Table of Debye temperature, longitudinal speed of sound, elastic constant C33 and lattice parameter a for crystals of space group P3m1 that contain sulfur

Below are 10 crystals of space group P3m1 that contain sulfur with their Debye temperature, longitudinal speed of sound, elastic constant C33 and lattice parameter a, all computed with SevenNet-l3i5 using SevenNet 0.13.0.

```
crystal     elastic Debye temperature (K)  longitudinal speed of sound (km/s)  C33 (GPa)  a (Å)
Pb3TeSeS                            176.6                               3.061       62.1   4.42
Hg2SeS                              141.5                               2.895       71.1   4.34
Cd2SeS                              190.8                               3.738       80.5   4.29
Cd2Hg2SeS3                          171.5                               3.369       77.2   4.27
Mg4TeSeS2                           276.9                               4.878       69.4   4.23
MgCd2SeS2                           221.7                               4.124       79.9   4.20
Mn4SeS3                             230.9                               4.898       84.6   4.04
Mg2Zn2SeS3                          296.3                               5.106      100.5   3.99
MgZn2SeS2                           284.0                               4.904      104.5   3.98
Zn2SeS                              276.4                               4.563      114.2   3.95
```

Sorting by elastic constant C33 roughly reverses the order by lattice parameter a, with smaller lattice parameters a mostly among crystals of higher elastic constant C33. An exception: Cd2SeS has a higher elastic constant C33 than Mg4TeSeS2 (80.5 GPa against 69.4 GPa), yet its lattice parameter a is larger (4.29 Å against 4.23 Å).